This page collects the change in volume per atom and distance to the site's neighbours of 14 point defects in crystals that contain tellurium, as calculated with PET-OMAD-S+D3(BJ) in UPET.

| crystal | crystal structure | defect | change in volume (%) | mean distance to neighbours (Å) |
|---|---|---|---|---|
| Sb4Te5Se | Pm | 10% P | −3.488 | 2.88 |
| Hg2TeSe | R3m | Cu-doped, cell of 28 atoms | −3.187 | 2.42 |
| Sb2TeSeS | P2/m | 12.5% Hg | −1.714 | 2.89 |
| BiSbTe3 | R-3m | As-doped, cell of 30 atoms | −1.603 | 2.76 |
| MgCdTeS | Cm | 25% Al, −0.5% biaxial strain in the (11-20) plane | −1.104 | 2.54 |
| SbTe | P-3m1 | 4.17% As | −0.691 | 2.92 |
| Hg4Te3S | P-43m | Cl-doped, cell of 32 atoms | −0.671 | 2.88 |
| Al2Te3 | R3 | 6.25% Mg | −0.274 | 2.78 |
| Bi2Sb2Te5Se | R3m | 16.7% Pb | −0.130 | 3.13 |
| ZnTe | wurtzite | Sn-doped, cell of 36 atoms | 0.108 | 2.56 |
| YBiTe3 | R3m | 4.76% I, +0.8% biaxial strain in the (0001) plane | 0.457 | 3.31 |
| Sb4Te3Se3 | C2/m | 16.7% Cl | 0.522 | 2.93 |
| GaAgTe2 | I-42d | In-doped, cell of 32 atoms | 1.257 | 2.76 |
| WMoTe2Se2 | P3m1 | I-doped, cell of 24 atoms | 1.877 | 2.70 |

Of all the entries, I-doped WMoTe2Se2 comes out with the largest change in volume per atom (1.877 %) and Sb4Te5Se with 10% P with the smallest change in volume per atom (−3.488 %). Across these crystals, the change in volume per atom and the distance to the site's neighbours do not appear to be related in any obvious way.